Crystals that contain antimony, calculated mean nearest-neighbour distance, elastic constant C11 and elastic constant C44

For 17 crystals that contain antimony, the mean nearest-neighbour distance, elastic constant C11 and elastic constant C44 below were calculated with SevenNet-l3i5+D3(BJ) using SevenNet.

| crystal | structure | mean nearest-neighbour distance (Å) | C11 (GPa) | C44 (GPa) |
|---|---|---|---|---|
| YPdSb | half-Heusler | 2.827 | 138.8 | 34.7 |
| LuScNi2Sb2 | R3m | 2.626 | 174.4 | 46.0 |
| NaSbSe2 | R-3m | 2.900 | 74.0 | 22.8 |
| AgSbO2 | P4mm | 2.150 | 59.4 | 6.8 |
| BiSbSe3 | R3m | 2.868 | 73.7 | 23.9 |
| BiSbTe2Se | R3m | 3.015 | 64.9 | 22.8 |
| SnSb2Te2Se2 | R3m | 2.924 | 71.3 | 25.1 |
| YNiSb | half-Heusler | 2.723 | 184.1 | 29.0 |
| Li2MgSb2O7 | I4/mmm | 2.021 | 321.0 | 52.9 |
| Sb2Te3 | R-3m | 3.036 | 64.7 | 26.0 |
| AlGaSbAs | R3m | 2.498 | 101.4 | 22.7 |
| Sb2Te2S | R3m | 2.906 | 78.6 | 29.3 |
| BiSbTe3 | R3m | 3.063 | 62.6 | 25.0 |
| Sb2S3 | R-3m | 2.697 | 89.7 | 32.5 |
| Ga2InSb3 | P6_3mc | 2.679 | 56.6 | 12.1 |
| Sb2Se3 | R-3m | 2.838 | 82.1 | 31.3 |
| Sc3SbO6 | R3 | 2.094 | 216.0 | 60.5 |

Sc3SbO6 has the highest elastic constant C44 in the table (60.5 GPa), AgSbO2 the lowest elastic constant C44 (6.8 GPa). Elastic constant C11 and elastic constant C44 tend to rise together: a higher elastic constant C11 mostly means a higher elastic constant C44. AlGaSbAs is an exception: its elastic constant C11 is higher than that of Sb2Te3 (101.4 GPa against 64.7 GPa), yet its elastic constant C44 is lower (22.7 GPa against 26.0 GPa).